## Results for crystals that contain zirconium: density, maximum zone-centre phonon frequency without LO shift and Young's modulus

This table contains density, maximum zone-centre phonon frequency without LO shift and Young's modulus of 13 crystals that contain zirconium. The values come from PET-OMAD-S calculations run in UPET 0.3.1. Unlike the other columns, the mean atomic mass does not come from the calculations but from the formula.

| crystal | structure | density (g/cm³) | max. phonon at Γ, no LO shift (cm⁻¹) | Young's modulus (GPa) | mean atomic mass (u) |
|---|---|---|---|---|---|
| ZrCdAg2 | Heusler | 9.5 | 170.4 | 94.3 | 104.84 |
| Zr3Hf3N4 | C2/m | 10.4 | 534.8 | 254.0 | 86.52 |
| ZrPtSi2 | Pmc2_1 | 8.8 | 369.5 | 156.9 | 85.62 |
| ZrTaSi2 | Pmc2_1 | 8.5 | 429.6 | 245.8 | 82.09 |
| Zr2HfN3 | Cm | 9.6 | 635.9 | 361.3 | 67.16 |
| ZrTiCu2 | Amm2 | 7.2 | 252.9 | 71.2 | 66.55 |
| Zr4Si3Ge | P2/m | 6.1 | 358.1 | 138.9 | 65.22 |
| ZrNb2RuSi4 | Pm | 6.8 | 420.9 | 223.8 | 61.31 |
| Zr5HfCN5 | P3m1 | 8.4 | 614.1 | 352.4 | 59.72 |
| ZrSi | Pnma | 5.7 | 390.7 | 220.6 | 59.65 |
| ZrTiSi2Ge2 | C2 | 5.9 | 366.1 | 203.2 | 56.75 |
| ZrMoSi4 | Cmme | 5.6 | 359.5 | 206.0 | 49.92 |
| ZrSi5N8 | F-43m | 4.4 | 1048.0 | 338.0 | 24.55 |

A higher Young's modulus mostly goes with a higher maximum zone-centre phonon frequency without LO shift in this table. ZrMoSi4 and ZrPtSi2 do not follow this tendency. ZrMoSi4 has the higher Young's modulus (206.0 GPa against 156.9 GPa), but its maximum zone-centre phonon frequency without LO shift is lower (359.5 cm⁻¹ against 369.5 cm⁻¹). The maximum zone-centre phonon frequency without LO shift ranges from 170.4 cm⁻¹ for ZrCdAg2 to 1048.0 cm⁻¹ for ZrSi5N8.